Computed band gaps for crystals that contain oxygen

The table lists the band gaps of 8 crystals that contain oxygen, which we calculate with mBJ in VASP 6.6.1. All crystal structures are relaxed beforehand with PBE. We take the mean atomic mass from the formula, so it does not depend on the calculations.

\begin{tabular}{lrr}
\hline
crystal & mean atomic mass (u) & band gap (eV) \\
\hline
SiGe3O8 (C2) & 31.16 & 6.239 \\
Al2GaInO6 (P-6m2) & 33.45 & 3.595 \\
SnSiO4 (Pmn2\_1) & 35.13 & 3.147 \\
SrTiO3 (cubic perovskite) & 36.70 & 2.796 \\
ZrTiGe2O6 (Pmm2) & 38.03 & 2.639 \\
Al3In5O12 (P1) & 42.35 & 3.414 \\
In4AsPO10 (P1) & 45.32 & 2.999 \\
Sr2In2O5 (Ima2) & 53.88 & 2.595 \\
\hline
\end{tabular}

With 6.239 eV, SiGe3O8 tops the table in band gap, and Sr2In2O5 comes last with 2.595 eV. The mean atomic mass and the band gap run in opposite directions, with a higher mean atomic mass generally going with a smaller band gap. Compared with SrTiO3, Al3In5O12 has a higher mean atomic mass (42.35 u against 36.70 u) but a larger band gap (3.414 eV against 2.796 eV), contrary to the trend.